The table below lists the distance to the site's neighbours and maximum gap near the Fermi level of 11 point defects in crystals that contain aluminium, calculated with PBE in the unnamed plane-wave code.

| crystal | crystal structure | defect | mean distance to neighbours (Å) | max. gap near the Fermi level (eV) |
|---|---|---|---|---|
| Al2Os | I4/mmm | Ge-doped, −1.6% biaxial strain in the (001) plane, cell of 48 atoms | 2.81 | 0.40 |
| AlGa2As2P | P3m1 | Te-doped, cell of 24 atoms | 2.71 | 0.63 |
| AlGaAsP | I2_12_12_1 | Ge-doped, cell of 32 atoms | 2.48 | 1.04 |
| Al2GaP3 | Cm | Ge-doped, cell of 24 atoms | 2.44 | 0.88 |
| Al2In5AsP6 | Imm2 | Zn-doped, cell of 28 atoms | 2.43 | 0.73 |
| GaAlAs2 | Pmn2_1 | Si-doped, cell of 32 atoms | 2.43 | 0.89 |
| AlInP2 | R3m | Zn-doped, cell of 52 atoms | 2.38 | 1.36 |
| YAlInN3 | P3m1 | Zn-doped, cell of 54 atoms | 2.30 | 1.67 |
| AlGaO3 | R-3 | 25% Zn | 2.07 | 3.11 |
| AlGaCu2O4 | P-3m1 | Na-doped, cell of 32 atoms | 2.05 | 1.07 |
| ZnAl6SiN8 | Pm | C-doped, cell of 32 atoms | 1.98 | 2.32 |

- Distance to the site's neighbours ranges from 1.98 Å for C-doped ZnAl6SiN8 up to 2.81 Å for Ge-doped Al2Os.
- By and large, maximum gap near the Fermi level decreases as distance to the site's neighbours increases across these crystals.
- Against the tendency, Ge-doped AlGaAsP shows a larger distance to the site's neighbours than Zn-doped Al2In5AsP6 (2.48 Å vs. 2.43 Å), while its maximum gap near the Fermi level is larger (1.04 eV vs. 0.73 eV).
- Likewise, Zn-doped YAlInN3 shows a larger distance to the site's neighbours than Na-doped AlGaCu2O4 (2.30 Å vs. 2.05 Å), while its maximum gap near the Fermi level is larger (1.67 eV vs. 1.07 eV).